Computed maximum gap near the Fermi level and distance to the site's neighbours across point defects in crystals that contain gallium

We report the maximum gap near the Fermi level and distance to the site's neighbours of 12 point defects in crystals that contain gallium. The values were obtained from r2SCAN calculations in VASP 6.6.1.

| crystal | crystal structure | defect | max. gap near the Fermi level (eV) | mean distance to neighbours (Å) |
|---|---|---|---|---|
| Ga3AlN4 | P-43m | B-doped, cell of 32 atoms | 2.822 | 1.653 |
| Sc2GaInO6 | R3 | Si-doped, cell of 40 atoms | 3.631 | 1.841 |
| Al2Ga3N5 | I-4m2 | 10% Zn | 2.789 | 2.014 |
| GaHO2 | Pmn2_1 | Ge-doped, cell of 32 atoms | 3.070 | 2.081 |
| Ga4InN5 | I-4 | P-doped, cell of 30 atoms | 1.228 | 2.242 |
| AlGa5N6 | R3 | As-doped, cell of 48 atoms | 2.179 | 2.261 |
| Ga5As3P2 | I-4m2 | Si-doped, cell of 30 atoms | 1.352 | 2.382 |
| Al2GaSb3 | I-4m2 | Ge-doped, cell of 30 atoms | 0.975 | 2.475 |
| Ga2CdSe4 | I-4 | Ge-doped, cell of 35 atoms | 1.260 | 2.546 |
| Al2GaAs3 | P3m1 | Sb-doped, cell of 24 atoms | 1.313 | 2.590 |
| Ga3InAs4 | P3m1 | Sb-doped, cell of 48 atoms | 0.274 | 2.621 |
| Al3GaIn2Sb6 | Cm | 8.33% Te | 0.664 | 2.867 |

Crystals with a larger distance to the site's neighbours tend to have a smaller maximum gap near the Fermi level. A departure from this pattern appears for Si-doped Ga5As3P2 and P-doped Ga4InN5. The distance to the site's neighbours is larger for Si-doped Ga5As3P2 (2.382 Å) than for P-doped Ga4InN5 (2.242 Å), yet the maximum gap near the Fermi level is larger for Si-doped Ga5As3P2 (1.352 eV) than for P-doped Ga4InN5 (1.228 eV). Averaged over the 4 crystals that contain nitrogen, the distance to the site's neighbours is 2.042 Å, against 2.425 Å for the rest.